**Density, effective hole mass, minimum direct gap and mean nearest-neighbour distance results for crystals that contain yttrium**

All values in this table were calculated with PW91, using VASP. It covers the density, effective hole mass, minimum direct gap and mean nearest-neighbour distance of 8 crystals that contain yttrium.

| crystal | structure | density (g/cm³) | hole mass (mₑ) | minimum direct gap (eV) | mean nearest-neighbour distance (Å) |
|---|---|---|---|---|---|
| Y2TiGeO6 | R32 | 4.5 | 2.80 | 0.90 | 2.00 |
| Y2TiSnO6 | R32 | 4.9 | 2.87 | 1.08 | 2.05 |
| Y2TiPbO6 | R32 | 5.8 | 4.98 | 1.71 | 2.05 |
| YTaO4 | P-4m2 | 7.9 | 1.54 | 2.78 | 2.11 |
| LaYSc2O6 | P4/mmm | 5.2 | 0.72 | 2.58 | 2.18 |
| LaLuYScO6 | R3 | 5.6 | 1.36 | 4.06 | 2.18 |
| LaLu2YO6 | P4/mmm | 7.5 | 0.65 | 2.07 | 2.27 |
| YAlAsP | Pmm2 | 3.4 | 0.83 | 0.81 | 2.52 |

The effective hole mass was largest for Y2TiPbO6 (4.98 mₑ) and smallest for LaLu2YO6 (0.65 mₑ). In most cases, the crystals with the larger mean nearest-neighbour distance showed the smaller effective hole mass. Against the tendency, Y2TiPbO6 shows a larger mean nearest-neighbour distance than Y2TiGeO6 (2.05 Å vs. 2.00 Å), while its effective hole mass is larger (4.98 mₑ vs. 2.80 mₑ). The mean effective hole mass was 3.55 mₑ among the 3 crystals that contain titanium and 1.02 mₑ among the rest.

With PW91, calculated volumes were usually somewhat above measured ones, and densities correspondingly somewhat below. These calculations did not establish whether every crystal listed could be made. Some of them existed only on paper.